## A survey of maximum atomic spin moments in crystals that contain iron

For 13 crystals that contain iron we collect here the maximum atomic spin moments, obtained from calculations with WC in SIESTA 5.4.2. The geometries used here come from an earlier relaxation with PBEsol. It should be kept in mind that the mean atomic mass follows from the formula alone and is not a computed result.

```
crystal	structure	max. spin moment of an atom (μB)	mean atomic mass (u)
FeMoBiP	P3m1	1.39	98
Nb4FeS8	F-43m	3.38	53
Fe2CoPtB2	Cm	2.33	65
FeCoPt2	I-4m2	2.98	126
FeCo	Cmm2	2.56	57
FeCoNi	I4mm	2.56	58
FeNi2Pd	P4/mmm	2.98	70
MnFe3Co2	P4/mmm	2.73	57
Mn6Fe3Si2Ge	P-3m1	2.11	52
FeCoNi2	Pmmm	2.62	58
LaFe2RuO6	R3	3.52	45
Ta4FeS8	F-43m	3.34	80
MnFeNiPt	Pmmm	3.25	91
```

No clear connection between the mean atomic mass and the maximum atomic spin moment emerges from these data.